### Films that contain copper: work function and density of states near the Fermi level

We look at 10 films that contain copper. Their work function and density of states near the Fermi level were calculated with optB88-vdW. The code was SIESTA. The crystal structures were relaxed beforehand with PBEsol.

| crystal | crystal structure | film | work function (eV) | DOS within 0.2 eV of the Fermi level (states/eV per atom) |
|---|---|---|---|---|
| NiCu(10-10) | R-3m | 5.0 Å | 4.8 | 1.31 |
| NiCu2Pt(010) | C2/m | 7.9 Å | 4.8 | 0.89 |
| Al3Cu2Ir(010) | Cmmm | 12.5 Å | 4.8 | 0.30 |
| NiCu5(010) | Cmmm | 15.9 Å | 4.7 | 0.37 |
| CoNi2Cu2(110) | I4/mmm | 7.0 Å | 4.7 | 0.94 |
| ZrCuSiAs(100) | P4/nmm | 7.3 Å | 4.6 | 0.52 |
| CuAg2Sn(100) | Pmn2_1 | 4.6 Å | 4.5 | 0.49 |
| CoNiCu(100) | Imm2 | 3.7 Å | 4.2 | 1.33 |
| Al3Cu2(010) | – | 9 Å, Al at the surface | 4.1 | 0.37 |
| Hf4CuAu(110) | – | 9 Å, Cu at the surface | 3.3 | 1.25 |

The highest density of states near the Fermi level in the table belongs to CoNiCu(100). The lowest belongs to Al3Cu2Ir(010). There is no clear link between density of states near the Fermi level and work function in these data.